The table lists volume per atom and density for 10 elemental crystals, all computed with r2SCAN in the unnamed plane-wave code.

```
crystal	structure	volume per atom (Å³)	density (g/cm³)
W	diamond	24.3	12.6
Hg	bcc	26.7	12.5
Zn	Fmmm	15.0	7.3
Zr	P6_3/mmc	23.6	6.4
I	fcc	35.4	6.0
Br	hcp	27.5	4.8
P	Pm-3m	14.5	3.6
Al	Fmmm	17.7	2.5
Be	R-3m	7.9	1.9
K	Pm-3n	76.5	0.8
```

The volume per atom ranges from 7.9 Å³ for Be to 76.5 Å³ for K. Sorting by the density does not sort the volume per atom in any clear way. Density is the mean atomic mass divided by the volume per atom. With mass in u and volume in Å³, multiply by 1.6605 to get g/cm³.